## Calculated density, formation energy, volume per atom and band gap of crystals that contain phosphorus

Calculated density, formation energy, volume per atom and band gap for 14 crystals that contain phosphorus. Method: SCAN. Code: VASP.

\begin{tabular}{lrrrrr}
\hline
crystal & structure & density (g/cm³) & formation energy (eV/atom) & volume per atom (Å³) & band gap (eV) \\
\hline
Ca2MgPN & P4/mmm & 2.7 & -1.1124 & 18.593 & 0.000 \\
AlBPN & P3m1 & 3.0 & -0.9224 & 11.393 & 1.660 \\
Al3AsPN & P3m1 & 3.2 & -0.6405 & 17.500 & 0.000 \\
B4PN3 & P-43m & 3.3 & -0.6688 & 7.300 & 2.158 \\
YAlAsP & R3m & 3.4 & -0.8504 & 26.840 & 1.718 \\
Ca2SnPBr3 & P4/mmm & 3.8 & -1.5358 & 29.342 & 0.000 \\
AlPSe4 & I-4 & 3.9 & -0.4640 & 26.502 & 1.728 \\
GaBPN & P3m1 & 4.4 & -0.5062 & 11.748 & 0.767 \\
B5Sb2P3 & R3m & 4.6 & 0.0235 & 14.118 & 0.396 \\
In4SbP3 & P-43m & 5.1 & -0.2476 & 27.633 & 0.309 \\
CoP2 & Pa-3 & 5.1 & -0.2968 & 13.052 & 0.000 \\
In4As3P & P-43m & 5.4 & -0.3227 & 27.482 & 0.179 \\
In3Sb2P & Imm2 & 5.5 & -0.2012 & 31.327 & 0.000 \\
In3AsPN & P3m1 & 5.6 & -0.0562 & 22.814 & 0.000 \\
\hline
\end{tabular}

The formation energy of B5Sb2P3 is the highest here, 0.0235 eV/atom. That of Ca2SnPBr3 is the lowest, -1.5358 eV/atom. Crystals with a higher formation energy mostly have a higher density too. Not without exceptions. Al3AsPN is an exception with respect to Ca2SnPBr3. Its formation energy is higher (-0.6405 eV/atom against -1.5358 eV/atom), but its density is lower (3.2 g/cm³ against 3.8 g/cm³). B5Sb2P3 and In4As3P are another exception. B5Sb2P3 has the higher formation energy (0.0235 eV/atom against -0.3227 eV/atom), but its density is lower (4.6 g/cm³ against 5.4 g/cm³). The 3 crystals that contain antimony average -0.1418 eV/atom in formation energy. The others average -0.6706 eV/atom.